For this report, the volume per atom, maximum atomic spin moment and formation energy of 7 crystals of two elements were calculated with PBEsol using the unnamed code, and the results are collected in the following table.

| crystal | structure | volume per atom (Å³) | max. spin moment of an atom (μB) | formation energy (eV/atom) |
|---|---|---|---|---|
| CuRu3 | Cu3Au type | 13.0 | 0.41 | 0.388 |
| Fe4Ni | C2/m | 10.9 | 2.35 | 0.036 |
| CoPd8 | I4/mmm | 14.2 | 2.23 | 0.014 |
| GdFe3 | R-3m | 14.2 | 6.82 | -0.001 |
| ErMg2 | P6_3/mmc | 26.1 | 2.42 | -0.117 |
| TiGa2 | P6/mmm | 15.3 | 0.27 | -0.342 |
| EuPb3 | P4/mmm | 28.6 | 6.81 | -0.464 |

The volume per atom and the formation energy appear to be inversely linked, since a larger volume per atom generally comes with a lower formation energy in this set. Not all crystals fit this pattern, as the case of CuRu3 and Fe4Ni shows: the volume per atom of CuRu3 is larger (13.0 Å³ against 10.9 Å³), while its formation energy is higher (0.388 eV/atom against 0.036 eV/atom). Of all the crystals in the table, EuPb3 has the largest volume per atom at 28.6 Å³, while Fe4Ni has the smallest volume per atom at 10.9 Å³.